**Crystals of space group P4mm that contain carbon: lattice parameter a and elastic constant C12**

The rows hold 6 crystals of space group P4mm that contain carbon. Their lattice parameter a and elastic constant C12 are calculated values, obtained with SevenNet-l3i5 in SevenNet 0.13.0.

| crystal | a (Å) | C12 (GPa) |
|---|---|---|
| Ti3NbCN3 | 3.0631 | 228.55 |
| Ti3VCN3 | 3.0046 | 204.79 |
| HfTi3CN3 | 3.0782 | 200.90 |
| Zn2Fe3Co3C2 | 3.7495 | 123.94 |
| SmB5C | 4.1421 | 62.14 |
| Na2Mg2CS | 4.0491 | -5.07 |

Where the lattice parameter a is larger, the elastic constant C12 is mostly lower. Exceptions exist. Take Ti3NbCN3: its lattice parameter a, 3.0631 Å, is larger than that of Ti3VCN3, 3.0046 Å. Yet its elastic constant C12, 228.55 GPa, is higher than that of Ti3VCN3, 204.79 GPa. Ti3NbCN3 has the highest elastic constant C12 in the table, 228.55 GPa. Na2Mg2CS has the lowest elastic constant C12, -5.07 GPa. The crystals that contain titanium, 3 of them, have a mean elastic constant C12 of 211.41 GPa. For those that do not, it is 60.34 GPa.